# Computed elastic constant C12, maximum zone-centre phonon frequency without LO shift and formation energy for crystals that contain hafnium

The elastic constant C12, maximum zone-centre phonon frequency without LO shift and formation energy of 7 crystals that contain hafnium are given below. Each value is a calculated result. The calculations used MACE-MPA-0 in MACE.

| crystal | C12 (GPa) | max. phonon at Γ, no LO shift (cm⁻¹) | formation energy (eV/atom) |
|---|---|---|---|
| HfNbMo2N4 (P4/mmm) | 337 | 623 | −0.79 |
| HfTa2N3 (P-6) | 236 | 510 | −1.19 |
| HfNb3C2N2 (P-6m2) | 212 | 602 | −0.91 |
| HfTa2NbC4 (R3m) | 194 | 688 | −0.74 |
| Zr2Hf2CN3 (P-3m1) | 151 | 614 | −1.52 |
| ZrHfSnPb3O9 (P3m1) | 91 | 731 | −2.29 |
| HfMnCu2S4 (I-42m) | 62 | 358 | −0.77 |

No clear link between the maximum zone-centre phonon frequency without LO shift and the formation energy appears in this table. HfNbMo2N4 and Zr2Hf2CN3 have nearly the same maximum zone-centre phonon frequency without LO shift, 623 cm⁻¹ and 614 cm⁻¹. Their formation energy differs clearly, −0.79 eV/atom against −1.52 eV/atom. ZrHfSnPb3O9 has the highest maximum zone-centre phonon frequency without LO shift in the table, at 731 cm⁻¹. HfMnCu2S4 has the lowest, at 358 cm⁻¹.